# Calculated densities of states near the Fermi level for crystals that contain copper

This table holds calculated densities of states near the Fermi level for 17 crystals that contain copper. The method was PBE, and the program GPAW. The structures used were those relaxed previously with PBEsol, a separate method. Unlike the other columns, the mean atomic mass was not calculated but derived from the formula. Calculations of this kind do not show whether all of these crystals can be made, and some of them exist only on paper.

| crystal | structure | mean atomic mass (u) | DOS within 0.2 eV of the Fermi level (states/eV per atom) |
|---|---|---|---|
| CaAlCuSb2 | P3m1 | 74.8 | 0.099 |
| SrCuO2 | Cmcm | 45.8 | 0.170 |
| CuAu2Sn | Pmm2 | 144.0 | 0.286 |
| ZnCu5 | P-3m1 | 63.9 | 0.295 |
| CuSn | NiAs type | 91.1 | 0.329 |
| Al2CuRh2 | P3m1 | 64.7 | 0.371 |
| Al5NiCu2 | Pmm2 | 40.1 | 0.385 |
| Al5Ni4Cu | P-6m2 | 43.3 | 0.394 |
| Al3NiCu2 | Fmm2 | 44.5 | 0.430 |
| Al5CoCu | Cm | 36.8 | 0.440 |
| Ti2CuAuSi4 | P-4m2 | 58.6 | 0.470 |
| NiCuPdSn | Pmm2 | 86.8 | 0.496 |
| Al5Cu2IrRu | Pmm2 | 61.7 | 0.657 |
| KCu4O3 | P4/mmm | 42.7 | 0.665 |
| CoCuSn | P6_3/mmc | 80.4 | 0.678 |
| Al4Cu2W3 | C222 | 87.4 | 0.738 |
| Ca2NiCuO6 | P4/mmm | 29.8 | 0.891 |

The values of the mean atomic mass and of the density of states near the Fermi level appear unrelated in this table. Among these crystals the density of states near the Fermi level is highest for Ca2NiCuO6 (0.891 states/eV per atom) and lowest for CaAlCuSb2 (0.099 states/eV per atom).